# Calculated maximum zone-centre phonon frequency without LO shift, minimum optical phonon frequency and mean nearest-neighbour distance of crystals of space group I4/mmm that contain oxygen

For 17 crystals of space group I4/mmm that contain oxygen, the maximum zone-centre phonon frequency without LO shift, minimum optical phonon frequency and mean nearest-neighbour distance were calculated with MACE-MPA-0 in MACE. The values are given below.

```json
[
  {"crystal": "Ca2SiO4", "max. phonon at Γ, no LO shift (cm⁻¹)": 688.40, "min. optical phonon at Γ (cm⁻¹)": 181.2, "mean nearest-neighbour distance (Å)": 1.957},
  {"crystal": "SrO2", "max. phonon at Γ, no LO shift (cm⁻¹)": 876.28, "min. optical phonon at Γ (cm⁻¹)": 98.5, "mean nearest-neighbour distance (Å)": 1.872},
  {"crystal": "Cd2SiO4", "max. phonon at Γ, no LO shift (cm⁻¹)": 728.54, "min. optical phonon at Γ (cm⁻¹)": 96.8, "mean nearest-neighbour distance (Å)": 1.956},
  {"crystal": "Ba2GeO4", "max. phonon at Γ, no LO shift (cm⁻¹)": 510.47, "min. optical phonon at Γ (cm⁻¹)": 89.8, "mean nearest-neighbour distance (Å)": 2.185},
  {"crystal": "Ca4As2O", "max. phonon at Γ, no LO shift (cm⁻¹)": 399.48, "min. optical phonon at Γ (cm⁻¹)": 88.2, "mean nearest-neighbour distance (Å)": 2.590},
  {"crystal": "Sr2Mg3As2O2", "max. phonon at Γ, no LO shift (cm⁻¹)": 496.09, "min. optical phonon at Γ (cm⁻¹)": 87.2, "mean nearest-neighbour distance (Å)": 2.460},
  {"crystal": "Ba3Sc2O6", "max. phonon at Γ, no LO shift (cm⁻¹)": 613.33, "min. optical phonon at Γ (cm⁻¹)": 64.1, "mean nearest-neighbour distance (Å)": 2.234},
  {"crystal": "Ca4Bi2O", "max. phonon at Γ, no LO shift (cm⁻¹)": 274.76, "min. optical phonon at Γ (cm⁻¹)": 58.8, "mean nearest-neighbour distance (Å)": 2.744},
  {"crystal": "In2TeO2", "max. phonon at Γ, no LO shift (cm⁻¹)": 505.47, "min. optical phonon at Γ (cm⁻¹)": -50.9, "mean nearest-neighbour distance (Å)": 2.433},
  {"crystal": "Y2MgO4", "max. phonon at Γ, no LO shift (cm⁻¹)": 808.01, "min. optical phonon at Γ (cm⁻¹)": -102.9, "mean nearest-neighbour distance (Å)": 2.048},
  {"crystal": "Lu2MgO4", "max. phonon at Γ, no LO shift (cm⁻¹)": 878.45, "min. optical phonon at Γ (cm⁻¹)": -134.5, "mean nearest-neighbour distance (Å)": 1.994},
  {"crystal": "Zn2SiO4", "max. phonon at Γ, no LO shift (cm⁻¹)": 818.86, "min. optical phonon at Γ (cm⁻¹)": -177.9, "mean nearest-neighbour distance (Å)": 1.817},
  {"crystal": "Zr4TiO10", "max. phonon at Γ, no LO shift (cm⁻¹)": 657.24, "min. optical phonon at Γ (cm⁻¹)": -186.3, "mean nearest-neighbour distance (Å)": 2.201},
  {"crystal": "Li2La2Si3O10", "max. phonon at Γ, no LO shift (cm⁻¹)": 1046.55, "min. optical phonon at Γ (cm⁻¹)": -217.5, "mean nearest-neighbour distance (Å)": 1.856},
  {"crystal": "Ca4TaNbAl2O12", "max. phonon at Γ, no LO shift (cm⁻¹)": 994.15, "min. optical phonon at Γ (cm⁻¹)": -219.1, "mean nearest-neighbour distance (Å)": 2.054},
  {"crystal": "Li2MgNb2O7", "max. phonon at Γ, no LO shift (cm⁻¹)": 807.70, "min. optical phonon at Γ (cm⁻¹)": -230.8, "mean nearest-neighbour distance (Å)": 2.050},
  {"crystal": "Mg3Zr2O7", "max. phonon at Γ, no LO shift (cm⁻¹)": 841.59, "min. optical phonon at Γ (cm⁻¹)": -238.8, "mean nearest-neighbour distance (Å)": 2.076}
]
```

The mean nearest-neighbour distance of Ca4Bi2O, 2.744 Å, is the largest mean nearest-neighbour distance in the table. At the other end stands Zn2SiO4 with 1.817 Å. Where the mean nearest-neighbour distance is larger, the maximum zone-centre phonon frequency without LO shift is mostly lower. An exception is Ca4TaNbAl2O12: its mean nearest-neighbour distance is larger than that of Cd2SiO4 (2.054 Å against 1.956 Å), yet its maximum zone-centre phonon frequency without LO shift is higher (994.15 cm⁻¹ against 728.54 cm⁻¹). The tendency is also not followed by Mg3Zr2O7 when compared with Ca2SiO4. Although a larger mean nearest-neighbour distance is recorded for Mg3Zr2O7 (2.076 Å, against 1.957 Å for Ca2SiO4), its maximum zone-centre phonon frequency without LO shift of 841.59 cm⁻¹ is higher than that of Ca2SiO4, which is 688.40 cm⁻¹.

In the phonon table, imaginary frequencies are listed as negative values. A negative frequency indicates that the structure is not stable in the form computed.